The following table gives calculated formation energy and mean nearest-neighbour distance for 7 crystals of space group P-3m1 that contain silver. The calculations used PBE and were carried out with the unnamed plane-wave code. The mean atomic mass is not a calculated result. It follows directly from the chemical formula.

```
crystal	formation energy (eV/atom)	mean atomic mass (u)	mean nearest-neighbour distance (Å)
Ca2LiAg3	-0.25	68.45	3.071
Al6Ni3Ag	-0.44	44.58	2.493
CuAg2AuSn2	0.09	118.95	2.907
Al3Ag2	0.03	59.34	2.615
CuAg3Sn4	0.02	107.75	2.767
Al6NiAg3	-0.12	54.42	2.555
Ag3Br2F	-0.56	83.74	2.730
```

Across the table, the mean nearest-neighbour distance mostly rises with the mean atomic mass, though not in every case. The tendency does not hold for CuAg3Sn4 and Ca2LiAg3. Although the mean atomic mass of CuAg3Sn4 is higher (107.75 u compared with 68.45 u), its mean nearest-neighbour distance, 2.767 Å, is smaller than that of Ca2LiAg3, 3.071 Å. Values of the mean nearest-neighbour distance lie between 2.493 Å, for Al6Ni3Ag, and 3.071 Å, for Ca2LiAg3.